Calculated Grüneisen parameter, c-axis phonon-limited electron mobility at 300 K, maximum zone-centre phonon frequency without LO shift and isotopically pure lattice thermal conductivity at 300 K (method PBEsol, code Quantum ESPRESSO 7.5) are tabulated for 7 crystals of space group R3m. For the mobility, the bands were fitted to HSE06 in VASP, and the electron–phonon couplings come from a GGA in Quantum ESPRESSO.

| crystal | Grüneisen parameter at 300 K | c-axis phonon-limited electron mobility at 300 K (cm²/(V s)) | max. phonon at Γ, no LO shift (cm⁻¹) | lattice thermal conductivity at 300 K, single isotopes (W/(m K)) |
|---|---|---|---|---|
| AlBAsN | 0.805 | 437.1 | 864 | 133.09 |
| InAlN2 | 0.817 | 1359.7 | 716 | 80.00 |
| ScInN2 | 0.703 | 634.2 | 587 | 59.27 |
| AlBAs2 | 0.751 | 449.7 | 632 | 56.79 |
| GaAlN2 | 0.825 | 1319.7 | 707 | 160.87 |
| B2SbAs | 0.880 | 674.3 | 671 | 365.42 |
| AlBP2 | 0.658 | 594.4 | 707 | 62.31 |

Crystals with a higher isotopically pure lattice thermal conductivity at 300 K tend to have a larger Grüneisen parameter as well. Compare AlBP2 and AlBAs2: isotopically pure lattice thermal conductivity at 300 K 62.31 W/(m K) and 56.79 W/(m K), Grüneisen parameter 0.658 and 0.751. Despite the higher isotopically pure lattice thermal conductivity at 300 K, AlBP2 has the smaller Grüneisen parameter.